Defect formation energy and maximum shift of a host atom for a set of carbon vacancies

This table gathers calculated values of defect formation energy and maximum shift of a host atom for 11 carbon vacancies. The calculations used PET-OMat-S and were run in UPET.

| crystal | crystal structure | defect | defect formation energy (eV) | max. shift of a host atom (Å) |
|---|---|---|---|---|
| Nb2AlC | P6_3/mmc | C vacancy, cell of 31 atoms | 2.4 | 0.044 |
| SiC | P6_3mc | C vacancy (site 2 of 2), cell of 31 atoms | 3.5 | 0.051 |
| Ti5Al2C3 | R-3m | C vacancy (site 1 of 2), cell of 39 atoms | 2.5 | 0.066 |
| Si4SnC5 | P3m1 | C vacancy (site 2 of 5), cell of 39 atoms | 3.4 | 0.078 |
| ZrHfC2 | P4/mmm | C vacancy (next to 4 Hf and 2 Zr), cell of 31 atoms | 1.2 | 0.095 |
| HfTa4C5 | C2/m | C vacancy (next to 2 Hf and 4 Ta), cell of 29 atoms | 0.6 | 0.106 |
| HfTiC2 | R-3m | C vacancy, cell of 27 atoms | 0.7 | 0.142 |
| Ge7C | R3m | C vacancy, −1.6% biaxial strain in the (111) plane, cell of 31 atoms | 2.1 | 0.204 |
| Al3InC3 | P-6m2 | C vacancy (5-fold site), cell of 27 atoms | 1.0 | 0.217 |
| WMoSi4C6 | P3m1 | C vacancy (site 5 of 6), cell of 47 atoms | 1.6 | 0.324 |
| ZrHfAl4C5 | R3m | C vacancy (site 5 of 5), cell of 32 atoms | 0.6 | 0.373 |

Crystals with a larger maximum shift of a host atom tend to have a lower defect formation energy. Compare the C vacancy in WMoSi4C6 and the C vacancy in HfTa4C5: the maximum shift of a host atom is larger for the C vacancy in WMoSi4C6 (0.324 Å against 0.106 Å), while the defect formation energy of the C vacancy in WMoSi4C6 is higher (1.6 eV against 0.6 eV).

The C vacancy in Si4SnC5 and the C vacancy in Nb2AlC do not follow the tendency either, since the C vacancy in Si4SnC5 has the larger maximum shift of a host atom (0.078 Å vs. 0.044 Å) while its defect formation energy is higher than that of the C vacancy in Nb2AlC (3.4 eV vs. 2.4 eV). At the two ends of the maximum shift of a host atom range sit the C vacancy in ZrHfAl4C5, with 0.373 Å, and the C vacancy in Nb2AlC, with 0.044 Å.

Energies are given for neutral defects, where atoms are exchanged with the pure elements.